### Crystals that contain phosphorus: calculated density and mean nearest-neighbour distance

Calculations with PET-OMAD-S+D3(BJ) in UPET 0.3.1 provided the density and mean nearest-neighbour distance of 7 crystals that contain phosphorus, which are listed in the table below. The mean atomic mass requires no calculation, since it is determined by the formula alone.

\begin{tabular}{lrrr}
\hline
crystal & density (g/cm³) & mean atomic mass (u) & mean nearest-neighbour distance (Å) \\
\hline
Mg3P2 (Pn-3m) & 2.2 & 26.97 & 2.56 \\
AlInP2 (Pmc2\_1) & 3.8 & 50.94 & 2.39 \\
AlIn3As2P2 (Fmm2) & 4.9 & 72.90 & 2.44 \\
SiPbP2 (R3m) & 5.1 & 74.31 & 2.33 \\
Mg2PBr (P-6m2) & 2.8 & 39.87 & 2.60 \\
Ga4As2PN (Aem2) & 5.4 & 59.21 & 2.13 \\
Al2Sb4As3P3 (P3m1) & 4.5 & 71.56 & 2.51 \\
\hline
\end{tabular}

The density ranges from 2.2 g/cm³ for Mg3P2 to 5.4 g/cm³ for Ga4As2PN. The density and the mean nearest-neighbour distance tend to move in opposite directions: where the density is higher, the mean nearest-neighbour distance is mostly smaller. The comparison of AlIn3As2P2 with AlInP2 departs from the trend: the density is 4.9 g/cm³ for AlIn3As2P2 and 3.8 g/cm³ for AlInP2, but the mean nearest-neighbour distance is 2.44 Å and 2.39 Å, so AlIn3As2P2 has the larger value. Of the crystals in the table, 3 contain arsenic. Their mean density is 4.9 g/cm³, against 3.5 g/cm³ for the others.

Calculations such as these cannot establish that every crystal here can be made, and some of the crystals exist only on paper.